The table lists the formation energy, mean nearest-neighbour distance and density of 14 crystals that contain copper, calculated with HSE06 in the unnamed plane-wave code. The mean atomic mass requires no calculation, as the formula determines it.

| crystal | structure | mean atomic mass (u) | formation energy (eV/atom) | mean nearest-neighbour distance (Å) | density (g/cm³) |
|---|---|---|---|---|---|
| In7CuAu4 | P-43m | 137.93 | -0.1969 | 2.80 | 10.0 |
| Cu2HgPbTe4 | I-42m | 130.66 | -0.2145 | 2.67 | 7.0 |
| Cu5Au5Sn2 | P2_1 | 128.33 | -0.0546 | 2.68 | 13.2 |
| Cu3Au2Sn | C2 | 117.21 | -0.0584 | 2.68 | 12.5 |
| CaCuAuSn2 | P2/c | 107.60 | -0.4103 | 2.76 | 7.7 |
| In3Cu2 | P-3m1 | 94.31 | -0.0082 | 2.74 | 8.0 |
| Ti2CuW | P4/mmm | 85.78 | -0.0031 | 2.70 | 9.3 |
| Ga2CuAgTe2SeS | P1 | 84.64 | -0.4908 | 2.44 | 5.5 |
| Cu2HgGeTeSeS2 | Cm | 83.88 | -0.3254 | 2.38 | 6.0 |
| In4Cu4Te3SeS4 | P1 | 81.47 | -0.4942 | 2.43 | 5.4 |
| Cu3AsSe3S | R3m | 66.82 | -0.2263 | 2.33 | 5.3 |
| Ga2Cu2TeS3 | C2 | 61.29 | -0.6205 | 2.35 | 4.9 |
| Cu3AsSeS3 | R3m | 55.09 | -0.2595 | 2.27 | 4.8 |
| Sr2ZnCu2S2O2 | I4/mmm | 51.54 | -1.5850 | 2.32 | 5.4 |

A higher mean atomic mass mostly goes with a higher density. Cu2HgPbTe4 departs from this trend: its mean atomic mass of 130.66 u exceeds the 85.78 u of Ti2CuW, yet its density of 7.0 g/cm³ is lower than the 9.3 g/cm³ of Ti2CuW. Comparing Cu2HgPbTe4 with Ti2CuW, the former has the heavier atoms yet the lower density. The difference in volume per atom, 31.2 Å³ versus 15.3 Å³, explains this. Averaged over the 4 crystals that contain gold, the density is 10.8 g/cm³. The remaining crystals average 6.2 g/cm³. Ti2CuW (mean atomic mass 85.78 u, density 9.3 g/cm³) and Ga2CuAgTe2SeS (mean atomic mass 84.64 u, density 5.5 g/cm³) match in mean atomic mass but not in density. Among these crystals, the density of Cu5Au5Sn2 is highest, at 13.2 g/cm³. That of Cu3AsSeS3 is lowest, at 4.8 g/cm³.